**Sheets that contain selenium: calculated minimum direct gap, electron affinity and ionisation energy**

We calculated the minimum direct gap, electron affinity and ionisation energy of 7 sheets that contain selenium with rSCAN, using VASP, and the results are collected in the table. Before these calculations, the structures had been relaxed with a different method, PBEsol.

```
crystal   minimum direct gap (eV)  electron affinity (eV)  ionisation energy (eV)
GaSe                         2.51                   3.709                     6.1
GaIn2Se3                     2.24                   4.055                     6.2
As2Se3                       1.90                   3.810                     5.5
WMoSe4                       1.66                   3.777                     5.4
PtSnSe4                      1.52                   4.737                     5.8
Hf3Se2S4                     1.33                   5.086                     6.2
Zr3Se2S4                     1.19                   5.284                     6.3
```

Of all the crystals listed, GaSe has the largest minimum direct gap (2.51 eV) and Zr3Se2S4 the smallest (1.19 eV). If we compare the minimum direct gap with the electron affinity, the one generally rises as the other falls, though not in every case. The tendency does not always hold. For GaIn2Se3 the minimum direct gap is 2.24 eV, for WMoSe4 it is 1.66 eV. The electron affinity of GaIn2Se3 is 4.055 eV, which is larger than the 3.777 eV of WMoSe4.